**Table of change in volume per atom, density of states near the Fermi level and distance to the site's neighbours for scandium-doped crystals**

All values in the table below are results of calculations with PBE in GPAW. They give the change in volume per atom, density of states near the Fermi level and distance to the site's neighbours of 6 scandium-doped crystals.

| crystal | crystal structure | defect | change in volume (%) | DOS within 0.4 eV of the Fermi level (states/eV per atom) | mean distance to neighbours (Å) |
|---|---|---|---|---|---|
| Ti | fcc | Sc-doped, cell of 27 atoms | 1.24 | 1.7 | 2.9689 |
| HfCo2Si2 | I4/mmm | Sc-doped, −1.5% biaxial strain in the (001) plane, cell of 25 atoms | 0.06 | 0.5 | 2.9562 |
| Ti2GeC | P6_3/mmc | Sc-doped, cell of 32 atoms | 1.31 | 0.4 | 2.2337 |
| NbSiC2 | P6_3mc | Sc-doped, cell of 32 atoms | 0.68 | 0.4 | 2.1616 |
| TaSi3C4 | P3m1 | Sc-doped, cell of 32 atoms | 0.59 | 0.2 | 2.1460 |
| Zr2Hf3C5 | R-3m | Sc-doped, cell of 30 atoms | 0.02 | 0.2 | 2.3538 |

Of all crystals listed, Sc-doped Ti has the largest distance to the site's neighbours (2.9689 Å) and Sc-doped TaSi3C4 the smallest (2.1460 Å). The density of states near the Fermi level and the distance to the site's neighbours tend to rise together across the table. A counterexample is provided by Sc-doped NbSiC2 and Sc-doped Zr2Hf3C5. The density of states near the Fermi level is 0.4 states/eV per atom for Sc-doped NbSiC2 and 0.2 states/eV per atom for Sc-doped Zr2Hf3C5, so that of Sc-doped NbSiC2 is higher. The distance to the site's neighbours is 2.1616 Å for Sc-doped NbSiC2 and 2.3538 Å for Sc-doped Zr2Hf3C5, so that of Sc-doped NbSiC2 is smaller.